This table collects calculated gap between filled and empty levels and defect formation energy for 16 point defects in crystals that contain silicon. The calculations were carried out in SIESTA with PBEsol.

| crystal | crystal structure | defect | gap between filled and empty levels (eV) | defect formation energy (eV) |
|---|---|---|---|---|
| HfSiO4 | I4_1/a | Hf-on-Si antisite, cell of 24 atoms | 4.612 | −1.31 |
| SiGeO4 | P2_1 | Ge-on-Si antisite, cell of 24 atoms | 3.618 | 3.64 |
| Si3SnO8 | C2 | Sn-on-Si antisite (site 1 of 2), cell of 24 atoms | 3.310 | 4.61 |
| ZrSiO4 | I4_1/amd | Si-on-Zr antisite, cell of 36 atoms | 3.046 | 6.88 |
| SnSiO4 | Cmmm | Si-on-Sn antisite, −1% biaxial strain in the (001) plane, cell of 24 atoms | 1.918 | −3.49 |
| GeSiC2 | R3m | Ge-on-C antisite (next to 1 Ge and 3 Si), cell of 28 atoms | 1.171 | 3.23 |
| TiSiC2 | P3m1 | Ti-on-Si antisite (site 4 of 4), cell of 48 atoms | 0.837 | 0.02 |
| SiC | P6_3mc | Si vacancy (site 2 of 2), cell of 31 atoms | 0.344 | 7.30 |
| SiGe7 | P3m1 | Si-on-Ge antisite (site 7 of 7), cell of 32 atoms | 0.022 | −0.20 |
| RuSi | P2_13 | Si vacancy, cell of 31 atoms | 0.000 | 3.35 |
| SiGe3 | P2_1/m | Si-on-Ge antisite (site 1 of 3), +2% biaxial strain in the (001) plane, cell of 32 atoms | 0.000 | −0.09 |
| Si3Ge | C2/m | Si vacancy (next to 2 Ge and 2 Si), cell of 31 atoms | 0.000 | 3.02 |
| SiSnC | P3m1 | C vacancy (next to 1 Si), cell of 23 atoms | 0.000 | 0.13 |
| Si3Ge3N8 | Pm | N vacancy (site 3 of 8), cell of 27 atoms | 0.000 | 3.46 |
| LuScSi2O7 | C2 | H interstitial, cell of 34 atoms | 0.000 | 2.59 |
| Si | Ia-3 | H interstitial, cell of 33 atoms | 0.000 | 0.38 |

Averaged over the 6 crystals that contain oxygen, the gap between filled and empty levels is 2.751 eV, compared with 0.237 eV for the rest. No clear trend links the gap between filled and empty levels to the defect formation energy in this set of results.

The defect energies are for neutral defects, with atoms exchanged with the pure elements.